### Table of effective hole mass and band gap for crystals of three elements

We calculate the effective hole mass and band gap of 8 crystals of three elements with PBE, using FLEUR, and collect the results in the table below. We take the structures from an earlier relaxation with PBEsol. The mean atomic mass needs no calculation, since the formula fixes it.

| crystal | structure | mean atomic mass (u) | hole mass (mₑ) | band gap (eV) |
|---|---|---|---|---|
| Sc4InN5 | I4/m | 36.47 | 0.449 | 1.0 |
| LuAlO3 | P6_3/mmc | 49.99 | 1.180 | 3.5 |
| YTaO4 | P-4m2 | 55.64 | 1.389 | 2.4 |
| CsRbO | half-Heusler | 78.13 | 2.430 | 1.7 |
| SnTeO4 | Cmmm | 51.72 | 0.614 | 0.6 |
| Mg6AsP3 | R-3m | 31.37 | 0.520 | 0.6 |
| YNiSb | half-Heusler | 89.79 | 0.258 | 0.3 |
| Y2Se2S | P-6m2 | 73.56 | 0.289 | 0.9 |

Of all crystals in the table, CsRbO has the largest effective hole mass (2.430 mₑ) and YNiSb the smallest (0.258 mₑ). As a rule, where the band gap is larger, the effective hole mass is larger too. The tendency does not hold for Sc4InN5 and SnTeO4. With 1.0 eV against 0.6 eV, Sc4InN5 has the larger band gap, yet its effective hole mass (0.449 mₑ) is smaller than that of SnTeO4 (0.614 mₑ). In most cases, the band gaps from PBE come out smaller than measured.